## Crystals of space group Cmmm, calculated Debye temperature, density and bulk modulus

For 14 crystals of space group Cmmm, UPET 0.3.1 calculations at the PET-OMAD-S level give the Debye temperature, density and bulk modulus shown below.

| crystal | elastic Debye temperature (K) | density (g/cm³) | bulk modulus (GPa) |
|---|---|---|---|
| TaSi | 332.57 | 11.279 | 189 |
| TaWSi2Ge2 | 470.51 | 10.716 | 182 |
| Al3Rh2Ir | 453.57 | 10.054 | 203 |
| Ti2NbRu3 | 413.43 | 9.322 | 218 |
| BaHfInGe2 | 186.28 | 7.883 | 57 |
| TiTaAl6 | 539.84 | 5.205 | 113 |
| W2MoSe9 | 230.27 | 5.172 | 61 |
| Mg2Cd2SeS3 | 356.56 | 4.808 | 74 |
| Li7Pb2 | 245.88 | 4.724 | 24 |
| TiSi | 462.78 | 4.472 | 134 |
| Ti4Al3Si | 532.05 | 4.088 | 117 |
| BaLaAl8 | 253.58 | 3.761 | 57 |
| Li7Sn2 | 340.81 | 3.067 | 28 |
| Li5Mg3 | 394.35 | 1.123 | 22 |

- Of all entries, TaSi has the highest density (11.279 g/cm³) and Li5Mg3 the lowest (1.123 g/cm³).
- As bulk modulus rises, density mostly rises too.
- Against this tendency, the bulk modulus of TiSi exceeds that of BaHfInGe2 (134 GPa against 57 GPa), while its density is lower: 4.472 g/cm³ against 7.883 g/cm³.
- For the 3 crystals that contain lithium, the mean density comes to 2.971 g/cm³. The remaining crystals give 6.978 g/cm³.